**Calculated Fermi velocities of crystals with the rock-salt structure that contain nitrogen**

The values in the table come from revPBE calculations in FLEUR MaX-R8.1 and give the Fermi velocities of 6 crystals with the rock-salt structure that contain nitrogen. For the structures, we rely on a prior relaxation with PBE. The mean atomic mass is given by the formula and is not a calculated result.

| crystal | mean Fermi velocity (×10⁵ m/s) | mean atomic mass (u) |
|---|---|---|
| TiN | 7.03 | 30.9 |
| CrN | 2.15 | 33.0 |
| ZrN | 10.16 | 52.6 |
| NbN | 8.69 | 53.5 |
| HfN | 10.62 | 96.2 |
| TaN | 10.01 | 97.5 |

Where the Fermi velocity is higher, the mean atomic mass is mostly higher too. Compared with CrN, TiN has a higher Fermi velocity, 7.03 ×10⁵ m/s against 2.15 ×10⁵ m/s, but a mean atomic mass that is lower, 30.9 u against 33.0 u. The series TiN 7.03 ×10⁵ m/s, ZrN 10.16 ×10⁵ m/s, HfN 10.62 ×10⁵ m/s replaces one element by the next one down its group, and the Fermi velocity increases at every step.